Overview of distance to the site's neighbours, change in volume per atom and substitution energy for lanthanum-doped crystals

I've put the distance to the site's neighbours, change in volume per atom and substitution energy of 17 lanthanum-doped crystals into the table below. The figures come from r2SCAN calculations run in VASP.

```
crystal    crystal structure                      defect  mean distance to neighbours (Å)  change in volume (%)  substitution energy (eV)
YRu2Si2               I4/mmm  La-doped, cell of 25 atoms                            3.252                  1.44                       0.3
SrC2                  I4/mmm  La-doped, cell of 24 atoms                            2.853                 -2.20                      -0.3
ThSiO4              I4_1/amd  La-doped, cell of 48 atoms                            2.481                  0.54                       4.0
SrAg2Si2              I4/mmm  La-doped, cell of 25 atoms                            3.354                 -0.46                      -0.9
ThPdSn          half-Heusler  La-doped, cell of 24 atoms                            3.010                  0.41                       0.2
BaScGeH                P-6m2  La-doped, cell of 32 atoms                            2.549                 -2.15                       0.0
BaSi2                 P4_332  La-doped, cell of 24 atoms                            3.294                 -1.59                       0.0
SrSi2                 P4_132  La-doped, cell of 48 atoms                            3.258                 -0.24                      -0.1
BaPtSi3                 I4mm  La-doped, cell of 25 atoms                            3.333                 -1.53                      -1.2
YAl2             cubic Laves  La-doped, cell of 24 atoms                            3.333                  1.40                       0.4
BaAu5                 P6/mmm  La-doped, cell of 36 atoms                            3.531                 -0.94                       0.1
YB2                   P6/mmm  La-doped, cell of 24 atoms                            2.797                  2.31                       1.7
YAuO2               P6_3/mmc  La-doped, cell of 32 atoms                            2.401                  2.12                       0.5
Ba3Si4              P4_2/mnm  La-doped, cell of 28 atoms                            3.260                 -2.86                      -0.5
SrGa2                 P6/mmm  La-doped, cell of 24 atoms                            3.404                 -1.07                      -0.5
Sr3AlO4F              I4/mcm  La-doped, cell of 36 atoms                            2.815                  0.65                       1.9
ZrHf2SnO8               Pmmm  La-doped, cell of 24 atoms                            2.310                  4.81                       4.5
```

The change in volume per atom is largest for La-doped ZrHf2SnO8, at 4.81 %, and smallest for La-doped Ba3Si4, at -2.86 %. In most cases a larger change in volume per atom goes with a higher substitution energy, although there are exceptions. La-doped SrAg2Si2 has a larger change in volume per atom than La-doped BaScGeH (-0.46 % against -2.15 %), but its substitution energy, -0.9 eV, is lower than that of La-doped BaScGeH, 0.0 eV. Likewise, La-doped YRu2Si2 has a change in volume per atom of 1.44 % and La-doped ThSiO4 one of 0.54 %, so the change in volume per atom of La-doped YRu2Si2 is larger. Even so, the substitution energy of La-doped YRu2Si2 (0.3 eV) is lower than that of La-doped ThSiO4 (4.0 eV). Averaged over the 5 crystals that contain barium, the change in volume per atom is -1.81 %. For the others it is 0.81 %.

Each defect is neutral, and its energy is taken relative to the pure elements for the atoms exchanged.